Crystals of four elements: Young's modulus and elastic constant C44 from calculations

The table below lists 12 crystals of four elements with their Young's modulus and elastic constant C44. All of these values come from PET-OMat-S calculations run in UPET 0.3.1.

| crystal | structure | Young's modulus (GPa) | C44 (GPa) |
|---|---|---|---|
| ZnCo4NiS8 | F-43m | 100 | 36.79 |
| CrInCuRu | P4mm | 97 | 78.62 |
| LiMgPdSn | F-43m | 85 | 61.26 |
| Ba3CaMn4O12 | P-3m1 | 162 | 49.54 |
| Li4InAgPb2 | R-3m | 38 | 12.45 |
| AlIn6Sb5As2 | R3m | 51 | 16.90 |
| LiNbMoO6 | R3 | 71 | 13.76 |
| La2Pt3Ru3B4 | P6/mmm | 216 | 87.70 |
| Al2Ga3Bi2Sb3 | R3m | 62 | 22.73 |
| Co2PtRuSi8 | R3m | 121 | 50.70 |
| Ti3W3SiGe2 | P-62m | 221 | 95.33 |
| Ba2Pd4Bi3P | P4mm | 53 | 22.12 |

Roughly speaking, the crystals that have the higher Young's modulus are also the ones with the higher elastic constant C44, though there are exceptions. One pair that breaks the pattern is Ba3CaMn4O12 and CrInCuRu. The Young's modulus of Ba3CaMn4O12 is 162 GPa and that of CrInCuRu is 97 GPa, yet the elastic constant C44 of Ba3CaMn4O12, 49.54 GPa, is lower than the 78.62 GPa of CrInCuRu.